Calculated band gaps of crystals of space group P3m1

This table gives band gaps for 9 crystals of space group P3m1. They were computed in ABINIT 10.8.3 at the G0W0@LDA level. All calculations use crystal structures relaxed previously with rev-vdW-DF2. The column of mean atomic mass is derived from the formula alone and involves no calculation.

| crystal | mean atomic mass (u) | band gap (eV) |
|---|---|---|
| HfSnSe2S2 | 87 | 0.521 |
| HfSnSeS3 | 79 | 1.055 |
| BaIBr | 115 | 5.691 |
| SnPbSeS | 109 | 0.915 |
| BePbSeS | 82 | 0.875 |
| SrIBr | 98 | 5.852 |
| SnIBr | 109 | 2.802 |
| PbIBr | 138 | 3.438 |
| ZrSnSe2S2 | 72 | 0.419 |

Crystals with a larger band gap mostly have a higher mean atomic mass as well. The tendency does not hold for HfSnSeS3 and HfSnSe2S2. Although the band gap of HfSnSeS3, 1.055 eV, is larger than that of HfSnSe2S2, 0.521 eV, its mean atomic mass of 79 u is lower than the 87 u of HfSnSe2S2. The band gap is largest for SrIBr (5.852 eV) and smallest for ZrSnSe2S2 (0.419 eV). Splitting the table gives a mean band gap of 0.757 eV for the 5 crystals that contain sulfur and 4.446 eV for all others.